How films that contain antimony compare in minimum direct gap, electron affinity and ionisation energy

Here we compare 11 films that contain antimony by their minimum direct gap, electron affinity and ionisation energy. Every value comes from a PW91 calculation in GPAW. The structures come from an earlier relaxation with PBEsol.

\begin{tabular}{lrrrrr}
\hline
crystal & crystal structure & film & minimum direct gap (eV) & electron affinity (eV) & ionisation energy (eV) \\
\hline
K3Sb(110) & Fm-3m & 11.9 Å & 0.4 & 2.254 & 2.7 \\
Al2Ga2In2Sb3As3(100) & – & 8 Å, Sb at the surface & 0.5 & 3.997 & 4.4 \\
Zn2Si2Sb2AsP(11-20) & – & 8 Å, P at the surface & 0.7 & 4.599 & 5.0 \\
In6Sb2AsP3(010) & Cm & 13.0 Å & 0.7 & 4.001 & 4.7 \\
InSb(10-10) & wurtzite & 8.0 Å & 0.8 & 3.725 & 4.5 \\
GaInSb2(11-20) & R3m & 8.9 Å & 0.9 & 3.956 & 4.6 \\
GaInSbP(11-20) & R3m & 8.4 Å & 1.0 & 3.802 & 4.7 \\
InAlSb2(11-20) & R3m & 9.0 Å & 1.1 & 3.996 & 4.8 \\
AlGaInSb3(11-20) & P3m1 & 4.4 Å & 1.3 & 3.803 & 5.0 \\
Al3GaSb3P(010) & Cm & 4.2 Å & 1.7 & 3.536 & 5.1 \\
Al2SbP(11-20) & R3m & 4.1 Å & 1.9 & 3.517 & 5.4 \\
\hline
\end{tabular}

Between K3Sb(110), at 0.4 eV, and Al2SbP(11-20), at 1.9 eV, lie the minimum direct gaps of all the other crystals. Crystals with a larger minimum direct gap mostly have a higher ionisation energy as well.

Compare GaInSbP(11-20) with Zn2Si2Sb2AsP(11-20). The minimum direct gap is larger for GaInSbP(11-20), 1.0 eV against 0.7 eV, and still the ionisation energy of GaInSbP(11-20) is lower: 4.7 eV against 5.0 eV. The mean minimum direct gap reaches 1.3 eV in the 5 crystals that contain aluminium and 0.8 eV in the remaining crystals.